## Mean nearest-neighbour distance and surface energy for a set of films with (100) faces that contain oxygen

Listed here are 10 films with (100) faces that contain oxygen together with their mean nearest-neighbour distance and surface energy, each calculated with SevenNet-0 in SevenNet 0.13.0.

```
crystal,crystal structure,film,mean nearest-neighbour distance (Å),surface energy (J/m²)
MgZnO2(100),Pmmn,9.0 Å,2.0500,1.726
HfO2(100),P4_2/nmc,3.6 Å,2.0088,0.890
ZnSnO3(100),C2/m,18.9 Å,1.9853,0.557
LaAlO3(100),I4/mcm,8.1 Å,1.9722,1.178
RhIrO4(100),Cmmm,12.8 Å,1.9583,1.015
TiNbO4(100),Cmmm,13.2 Å,1.9351,0.788
Nb2O5(100),C2/m,19.4 Å,1.8835,0.626
ThSiO4(100),I4_1/amd,10.7 Å,1.7607,0.760
LaNbSi2O8(100),I-4m2,3.5 Å,1.7315,0.593
SnSiO4(100),P-42_1m,4.5 Å,1.7035,0.270
```

Crystals with a higher surface energy tend to have a larger mean nearest-neighbour distance as well. TiNbO4(100) and ZnSnO3(100) run against this tendency. TiNbO4(100) has the higher surface energy of the two (0.788 J/m² against 0.557 J/m²), yet its mean nearest-neighbour distance is smaller (1.9351 Å against 1.9853 Å). The largest mean nearest-neighbour distance in the table belongs to MgZnO2(100), at 2.0500 Å. The smallest belongs to SnSiO4(100), at 1.7035 Å.